### Formation energy and band gap in a set of crystals of space group Fd-3m

We calculated the formation energy and band gap of 9 crystals of space group Fd-3m with PBEsol in CP2K, and the table collects the results. The formula alone fixes the mean atomic mass, so this column is not a calculated result.

```
crystal   mean atomic mass (u)  formation energy (eV/atom)  band gap (eV)
TiO2                     26.62                       −2.98           3.22
Si2Sb2O7                 37.43                       −1.88           1.96
Sn2Sb2O7                 53.90                       −1.33           1.95
AgPO3                    37.37                       −1.23           0.18
LiInTe2                  94.24                       −0.50           0.00
CsSbP2                   79.15                        0.52           0.00
RbSbP2                   67.29                        0.61           0.00
KSbP2                    55.70                        0.67           0.00
NaSbP2                   51.67                        0.93           0.00
```

The band gap and the formation energy tend to move in opposite directions: a larger band gap usually means a lower formation energy. Replacing one element by the next one down its group lowers the formation energy each time: NaSbP2 0.93 eV/atom, KSbP2 0.67 eV/atom, RbSbP2 0.61 eV/atom, CsSbP2 0.52 eV/atom. The 4 crystals that contain oxygen have a mean formation energy of −1.85 eV/atom, the others one of 0.45 eV/atom.